We calculated the band gap, surface energy, density of states near the Fermi level and work function of 8 films that contain hydrogen with PBEsol, using GPAW. The table collects the results.

| crystal | crystal structure | film | band gap (eV) | surface energy (J/m²) | DOS within 0.2 eV of the Fermi level (states/eV per atom) | work function (eV) |
|---|---|---|---|---|---|---|
| ZrCoH3(010) | Cmcm | 20.6 Å | 0.0 | 2.6 | 0.5 | 4.83 |
| NbH(001) | I4/mmm | 5.9 Å | 0.0 | 2.7 | 1.0 | 3.94 |
| TaVH(010) | Cm | 6.4 Å | 0.0 | 2.9 | 1.0 | 3.80 |
| Hf2HC(11-20) | R-3m | 9.8 Å | 0.0 | 2.9 | 0.5 | 3.45 |
| CaNiGeH(100) | P4/nmm | 7.9 Å | 0.0 | 1.1 | 0.2 | 3.31 |
| HfH2(100) | I4/mmm | 3.5 Å | 0.0 | 1.9 | 0.5 | 3.15 |
| Li4RhH4(001) | I4/m | 8.1 Å | 0.0 | 0.7 | 0.2 | 3.11 |
| LuH2(110) | fluorite | 7.0 Å | 0.0 | 1.4 | 0.2 | 2.03 |

Crystals with a higher density of states near the Fermi level mostly have a higher surface energy too. Hf2HC(11-20) and NbH(001) are one counterexample. The density of states near the Fermi level of NbH(001) (1.0 states/eV per atom) is higher than that of Hf2HC(11-20) (0.5 states/eV per atom), but the surface energy of NbH(001) (2.7 J/m²) is lower than that of Hf2HC(11-20) (2.9 J/m²).